**Density, longitudinal speed of sound, volume per atom and Debye temperature of crystals of space group R-3m**

Here we look at 17 crystals of space group R-3m. For each one, the table gives the density, longitudinal speed of sound, volume per atom and Debye temperature, calculated with WC using SIESTA 5.4.2.

```
crystal   density (g/cm³)  longitudinal speed of sound (km/s)  volume per atom (Å³)  elastic Debye temperature (K)
NiO                 7.024                                6.72                   8.8                          529.0
TiCuO2              5.422                                6.57                  11.0                          450.4
LiYS2               3.357                                5.45                  19.8                          393.5
KYS2                3.170                                5.25                  25.2                          348.8
LiPd                6.944                                4.44                  13.6                          312.5
RbYS2               3.722                                4.78                  26.6                          309.6
CaPbF4              5.933                                4.56                  15.1                          292.3
LiSbSe2             5.218                                4.05                  22.8                          276.5
ZnPbS2              6.810                                4.34                  20.5                          266.9
BaPbF6              6.017                                3.73                  15.8                          249.5
NaSbSe2             4.862                                3.77                  25.8                          242.5
InAgSe2             7.131                                3.88                  22.2                          223.0
Pb2SeS              7.917                                3.62                  27.6                          222.1
LuTeF               7.868                                3.50                  22.6                          202.8
Na4HgAs2            3.766                                3.16                  27.9                          189.6
In2BrCl             4.394                                2.68                  32.6                          122.3
Tl2BrCl             6.476                                2.33                  33.6                          116.2
```

The crystal with the highest Debye temperature is NiO (529.0 K), and the one with the lowest Debye temperature is Tl2BrCl (116.2 K). Comparing any two crystals in the table, the one with the higher longitudinal speed of sound will usually have the higher Debye temperature too. This is a general pattern rather than a rule without exceptions. We can see an exception when we compare InAgSe2 with BaPbF6. InAgSe2 has the higher longitudinal speed of sound (3.88 km/s against 3.73 km/s), and yet its Debye temperature of 223.0 K is lower than the 249.5 K of BaPbF6.